On the elastic constant C11, mean nearest-neighbour distance and longitudinal speed of sound of crystals of two elements

Here we turn to 14 crystals of two elements. Their elastic constant C11, mean nearest-neighbour distance and longitudinal speed of sound, as listed in the table, come from calculations with SevenNet-l3i5 performed in SevenNet.

```
crystal,C11 (GPa),mean nearest-neighbour distance (Å),longitudinal speed of sound (km/s)
Ca3Ga (Fm-3m),27.1,3.3908,3.391
Ga2Au (antifluorite),75.9,2.6920,2.830
ScIn3 (Cu3Au type),77.0,3.2077,3.321
InSe (rock salt),82.5,2.9678,3.369
InP (wurtzite),111.9,2.5761,4.847
CdO (zinc blende),112.0,2.2326,4.509
MnZn3 (Cu3Au type),115.1,2.7049,4.239
ZrAl3 (Cu3Au type),137.7,2.9042,5.786
Si3Ge (P-4m2),150.0,2.3849,6.857
Si9C (I-4m2),153.0,2.2561,8.243
TaNb (CsCl type),230.6,2.8764,4.002
TiPd7 (Fm-3m),234.4,2.7904,5.007
LaB6 (Pm-3m),368.1,1.8583,7.836
CuRu3 (P4/mmm),459.2,2.6614,6.041
```

The table shows a general tendency for the longitudinal speed of sound to rise with the elastic constant C11, even if individual crystals depart from it. Counter to this trend, the elastic constant C11 of TaNb (230.6 GPa) is higher than that of InP (111.9 GPa), and yet the longitudinal speed of sound of TaNb (4.002 km/s) is lower than that of InP (4.847 km/s). Within this set, Si9C shows the highest longitudinal speed of sound and Ga2Au the lowest.